The table lists transverse speed of sound, estimated Vickers hardness and density for 12 crystals of space group Amm2 that contain arsenic. All values are calculated with PET-OMat-S in UPET.

```
crystal      transverse speed of sound (km/s)  estimated Vickers hardness (GPa)  density (g/cm³)
In4SbAs2P                               2.134                              3.56              5.2
Ga3InSb3As                              2.220                              3.95              5.3
GaIn3As4                                2.249                              4.01              5.3
Ga3InSb2As2                             2.311                              4.23              5.2
In8As5P3                                2.345                              4.20              5.1
Ga4SbAs3                                2.588                              5.18              5.1
Ga4SbAs2P                               2.712                              5.45              4.9
Al3GaSb2As2                             2.793                              4.97              4.2
Ga4SbAsP2                               2.855                              5.78              4.7
Al4SbAs3                                3.078                              5.36              3.7
Al2B2AsP3                               4.748                             10.34              3.0
B8SbAsP6                                5.838                             19.70              3.8
```

B8SbAsP6 has the highest transverse speed of sound (5.838 km/s), and In4SbAs2P has the lowest transverse speed of sound (2.134 km/s). Estimated Vickers hardness and transverse speed of sound tend to rise together in this table.

Ga3InSb2As2 and In8As5P3 go against this. Ga3InSb2As2 has the higher estimated Vickers hardness (4.23 GPa against 4.20 GPa) but a lower transverse speed of sound (2.311 km/s against 2.345 km/s). For the 5 crystals that contain indium, the mean transverse speed of sound is 2.252 km/s, compared with 3.516 km/s for the rest.